The table lists the calculated lattice parameter c and formation energy of 8 crystals of space group Imm2 that contain nitrogen, obtained with rVV10 in the unnamed code. Unlike the other quantities, the mean atomic mass is taken from the formula rather than calculated.

```
crystal    mean atomic mass (u)  c (Å)  formation energy (eV/atom)
B2AsN                        28   5.67                      0.3357
B3SbN4                       26   6.24                     -0.0764
B2PN                         17   5.08                     -0.0882
InB3N4                       25   5.20                     -0.1143
AgNO2                        38   5.17                     -0.2139
ScB3N4                       17   5.24                     -0.5324
AlGa2B2N5                    26   4.25                     -0.7338
AlB3N4                       14   4.72                     -0.9099
```

The highest formation energy, 0.3357 eV/atom, belongs to B2AsN, the lowest, -0.9099 eV/atom, to AlB3N4. Formation energy and lattice parameter c tend to rise together, a higher formation energy mostly going with a larger lattice parameter c. B2PN departs from this: its formation energy is higher than that of ScB3N4 (-0.0882 eV/atom against -0.5324 eV/atom), yet its lattice parameter c is smaller (5.08 Å against 5.24 Å).